# Computed density, band gap and elastic constant C44 for a set of crystals of space group R-3 that contain oxygen

Below are 6 crystals of space group R-3 that contain oxygen with their density, band gap and elastic constant C44. Every value comes from a PBEsol calculation in the unnamed code.

```
crystal     density (g/cm³)  band gap (eV)  C44 (GPa)
AlCuC2O6              3.886           1.40        4.9
InCuC2O6              4.801           0.31        8.3
GaCuC2O6              4.500           0.66        9.1
La2TiPbO6             7.089           2.04       32.1
La2CoCuO6             7.365           0.00       60.0
Lu6AlGaO12            8.919           3.92       69.4
```

The elastic constant C44 and the density tend to rise together: a higher elastic constant C44 usually comes with a higher density. Compare GaCuC2O6 with InCuC2O6: a higher elastic constant C44 for GaCuC2O6 (9.1 GPa against 8.3 GPa) comes with a lower density (4.500 g/cm³ against 4.801 g/cm³).

In the series AlCuC2O6 4.9 GPa, GaCuC2O6 9.1 GPa, InCuC2O6 8.3 GPa, only one element changes, moving down its group, yet the elastic constant C44 goes up at some steps and down at others. Lu6AlGaO12 has the highest elastic constant C44 in the table, 69.4 GPa, and AlCuC2O6 has the lowest, at 4.9 GPa. For the elastic constant C44, the mean is 7.4 GPa over the 3 crystals that contain carbon and 53.8 GPa over all others. A calculated result does not mean that the crystal can be made. Some of these crystals are so far only on paper.